For 12 point defects in crystals that contain cobalt, the table gives the change in volume per atom and distance to the site's neighbours as calculated with MACE-MPA-0 using MACE.

| crystal | crystal structure | defect | change in volume (%) | mean distance to neighbours (Å) |
|---|---|---|---|---|
| Co3S4 | Fd-3m | 16.7% Ni | 1.1 | 2.170 |
| Co2NiSi6 | P-3m1 | 25% Fe | 0.2 | 2.328 |
| TiNbCo4 | F-43m | Al-doped, cell of 24 atoms | 0.8 | 2.384 |
| CoNi2Si6 | P-3m1 | 25% Cu | 1.8 | 2.428 |
| CoSi2 | fluorite | 12.5% Pd | 2.5 | 2.480 |
| CoNi4Si10 | Immm | Ag-doped, cell of 30 atoms | 3.7 | 2.555 |
| AlCo | P2_13 | 6.25% Si | -0.7 | 2.597 |
| TiCo | CsCl type | Mg-doped, cell of 32 atoms | -0.2 | 2.672 |
| Zn11Co2 | I-43m | Ga-doped, cell of 26 atoms | 0.4 | 2.759 |
| Al5Co2 | P6_3/mmc | Si-doped, cell of 28 atoms | -0.5 | 2.774 |
| NbCoCu | Imma | 12.5% Mn | -0.3 | 2.841 |
| YCo2 | cubic Laves | 25% Sr | 3.4 | 3.088 |

The largest change in volume per atom is found for Ag-doped CoNi4Si10 and the smallest for AlCo with 6.25% Si, with 3.7 % and -0.7 %. Across these crystals, the distance to the site's neighbours gives no clear guide to the change in volume per atom.